# Calculated values of surface energy and density of states near the Fermi level across films that contain ruthenium

For 9 films that contain ruthenium, we calculated the surface energy and density of states near the Fermi level with LDA, using Quantum ESPRESSO, and the results are collected in the table below.

| crystal | crystal structure | film | surface energy (J/m²) | DOS within 0.2 eV of the Fermi level (states/eV per atom) |
|---|---|---|---|---|
| Al6NiRu(11-20) | P-6m2 | 4.2 Å | 1.495 | 0.4 |
| Al2Ru(110) | antifluorite | 4.1 Å | 1.698 | 0.4 |
| RuWN2(11-20) | P3m1 | 8.5 Å | 1.742 | 0.5 |
| VRuO4(010) | P2_1/c | 7.1 Å | 1.569 | 0.7 |
| TiRu(110) | CsCl type | 8.6 Å | 2.991 | 0.7 |
| ScRuGe(10-10) | P-62m | 5.9 Å | 2.358 | 0.8 |
| Ru5Si3(100) | Pbam | 10.4 Å | 2.903 | 0.9 |
| NiRu(100) | C2/m | 16.7 Å | 2.842 | 1.2 |
| Co4Ru3(100) | C2/m | 8.2 Å | 3.268 | 1.6 |

As a rule, though not without exceptions, a higher density of states near the Fermi level goes along with a higher surface energy in this set. The trend does not hold for NiRu(100) and TiRu(110). Although the density of states near the Fermi level of NiRu(100), 1.2 states/eV per atom, is higher than that of TiRu(110), 0.7 states/eV per atom, its surface energy is lower, at 2.842 J/m² against 2.991 J/m².